### Calculated density and band gap of crystals of space group Cmcm

For 17 crystals of space group Cmcm, the density and band gap were calculated with rVV10, using the unnamed code. The results are gathered in the table below. The column with the mean atomic mass is not calculated. Its values follow from the formula of each crystal.

| crystal | density (g/cm³) | band gap (eV) | mean atomic mass (u) |
|---|---|---|---|
| AuO2 | 9.2 | 0.00 | 76.32 |
| PbTe | 7.8 | 0.63 | 167.40 |
| PbS | 7.4 | 1.04 | 119.63 |
| Pb3SO6 | 6.8 | 2.44 | 74.97 |
| Pb3SeO6 | 6.8 | 1.68 | 79.66 |
| Pb3TeO6 | 6.7 | 0.81 | 84.52 |
| SnSe | 5.8 | 0.46 | 98.84 |
| MoSe3 | 5.4 | 0.00 | 83.22 |
| CdS | 5.3 | 0.00 | 72.23 |
| AuC2N3 | 5.1 | 2.13 | 43.84 |
| SnS | 4.9 | 0.51 | 75.38 |
| NbS2 | 4.3 | 0.00 | 52.34 |
| GeS | 4.0 | 0.73 | 52.34 |
| Si2Te | 3.9 | 0.00 | 61.26 |
| AgC2N3 | 3.4 | 2.61 | 28.99 |
| TiS5 | 2.8 | 0.00 | 34.69 |
| MgS | 2.3 | 2.68 | 28.18 |

No clear connection between the band gap and the mean atomic mass can be seen among the crystals listed.